Computed lattice parameter a, density, formation energy and minimum direct gap for a set of crystals of space group P3m1 that contain phosphorus

For each of 7 crystals of space group P3m1 that contain phosphorus, we calculated the lattice parameter a, density, formation energy and minimum direct gap with PBE+D3, using CP2K, and the results are collected in the table below.

```
crystal   a (Å)  density (g/cm³)  formation energy (eV/atom)  minimum direct gap (eV)
In6AsP5   4.223              4.8                      -0.275                    0.171
GaBPN     3.194              4.4                      -0.475                    0.504
Ga3As2P   3.989              4.8                      -0.394                    0.534
SiPbP2    3.755              4.7                       0.044                    0.757
AlGaInP3  3.967              3.8                      -0.433                    0.836
AlBP2     3.502              2.6                      -0.293                    0.933
AlGa2P3   3.878              3.5                      -0.552                    1.822
```

Taking the mean density of the 3 crystals that contain aluminium gives 3.3 g/cm³, and the same mean for all the others gives 4.7 g/cm³. If you sort the table by minimum direct gap, you will find that a larger minimum direct gap generally means a lower density. Ga3As2P and GaBPN are an example that does not fit. Although the minimum direct gap of Ga3As2P is larger (0.534 eV, versus 0.504 eV for GaBPN), its density is higher (4.8 g/cm³, versus 4.4 g/cm³).